Calculated mean nearest-neighbour distance, longitudinal speed of sound, Debye temperature and lattice parameter c of crystals of the WC type

Each row is one of 8 crystals of the WC type, and the columns give its mean nearest-neighbour distance, longitudinal speed of sound, Debye temperature and lattice parameter c as calculated with PET-MAD-S 1.6 using UPET.

```json
[
  {"crystal": "CrN", "mean nearest-neighbour distance (Å)": 2.02, "longitudinal speed of sound (km/s)": 8.412, "elastic Debye temperature (K)": 797, "c (Å)": 2.5865},
  {"crystal": "MoN", "mean nearest-neighbour distance (Å)": 2.18, "longitudinal speed of sound (km/s)": 6.755, "elastic Debye temperature (K)": 546, "c (Å)": 2.8537},
  {"crystal": "NbN", "mean nearest-neighbour distance (Å)": 2.24, "longitudinal speed of sound (km/s)": 8.006, "elastic Debye temperature (K)": 727, "c (Å)": 2.8846},
  {"crystal": "WP", "mean nearest-neighbour distance (Å)": 2.46, "longitudinal speed of sound (km/s)": 5.897, "elastic Debye temperature (K)": 443, "c (Å)": 3.1865},
  {"crystal": "NbP", "mean nearest-neighbour distance (Å)": 2.54, "longitudinal speed of sound (km/s)": 7.041, "elastic Debye temperature (K)": 548, "c (Å)": 3.3534},
  {"crystal": "CuIr", "mean nearest-neighbour distance (Å)": 2.63, "longitudinal speed of sound (km/s)": 4.633, "elastic Debye temperature (K)": 339, "c (Å)": 4.2592},
  {"crystal": "AuRu", "mean nearest-neighbour distance (Å)": 2.79, "longitudinal speed of sound (km/s)": 4.026, "elastic Debye temperature (K)": 210, "c (Å)": 4.5833},
  {"crystal": "AuPt", "mean nearest-neighbour distance (Å)": 2.80, "longitudinal speed of sound (km/s)": 3.331, "elastic Debye temperature (K)": 171, "c (Å)": 4.8743}
]
```

If you sort the table by Debye temperature, it is also sorted by longitudinal speed of sound, with no exception. Start with the extremes: the longitudinal speed of sound is highest for CrN, at 8.412 km/s, and lowest for AuPt, at 3.331 km/s. Averaged over the 3 crystals that contain nitrogen, the longitudinal speed of sound is 7.724 km/s. The remaining crystals average 4.986 km/s.